## Maximum atomic spin moment and change in volume per atom in point defects in crystals that contain sulfur, calculated values

PBE calculations in VASP 6.6.1 supply the maximum atomic spin moment and change in volume per atom for the 10 point defects in crystals that contain sulfur of this table.

```
crystal    crystal structure                                                                defect  max. spin moment of an atom (μB)  change in volume (%)
Na6Sn2S7                C2/c                                            Nb-doped, cell of 30 atoms                             0.462                −0.263
CdS                      R3m                                                               14.3% N                             0.531                −5.046
MgCd2S3                I-4m2                                            Sb-doped, cell of 30 atoms                             0.218                 2.382
SiS2                   I-42d                                                              6.25% As                             0.362                 1.046
Ca2CdHgS4               P3m1                                            As-doped, cell of 32 atoms                             0.336                 1.018
LaLuSO2                 P3m1  Ca-doped, +1.5% biaxial strain in the (0001) plane, cell of 35 atoms                             0.164                −0.388
OsS2                    Pa-3                                                              12.5% Ta                             0.482                 2.900
ZnS                 wurtzite                                                              5.56% Fe                             3.265                −0.174
S                     P3_221                                             I-doped, cell of 27 atoms                             0.178                 3.361
CuAgS                   Cmcm   Mn-doped, +1.5% biaxial strain in the (001) plane, cell of 24 atoms                             3.659                 2.323
```

I-doped S has the largest change in volume per atom in the table (3.361 %). The smallest belongs to CdS with 14.3% N (−5.046 %). The change in volume per atom does not follow the maximum atomic spin moment in any clear way here.